### Crystals of space group Fm-3m: computed density and mean nearest-neighbour distance

This memo covers 8 crystals of space group Fm-3m. For each one the table gives density and mean nearest-neighbour distance, as calculated with MACE-MPA-0+D3(BJ) in MACE 0.3.16.

| crystal | density (g/cm³) | mean nearest-neighbour distance (Å) |
|---|---|---|
| Cs2SiF6 | 3.723 | 2.0560 |
| Sr2TiMnO6 | 5.354 | 2.0828 |
| Cs2MnF6 | 3.913 | 2.1553 |
| RbKMg2F6 | 3.598 | 2.1910 |
| K2CuBiCl6 | 3.356 | 2.7359 |
| K3BiCl6 | 2.563 | 2.9624 |
| Rb3BiCl6 | 2.982 | 3.0022 |
| Cs3BiCl6 | 3.313 | 3.0474 |

Cs3BiCl6 comes out on top for mean nearest-neighbour distance with 3.0474 Å, while Cs2SiF6 sits at the bottom with 2.0560 Å. Sorting by density mostly sorts by mean nearest-neighbour distance in reverse: crystals with a higher density generally show a smaller mean nearest-neighbour distance. The trend breaks for Cs3BiCl6 and K3BiCl6. With 3.313 g/cm³ against 2.563 g/cm³, the density of Cs3BiCl6 is higher, while its mean nearest-neighbour distance of 3.0474 Å is larger than the 2.9624 Å of K3BiCl6. The mean nearest-neighbour distance climbs steadily through K3BiCl6 2.9624 Å, Rb3BiCl6 3.0022 Å, Cs3BiCl6 3.0474 Å, as one element moves down its group.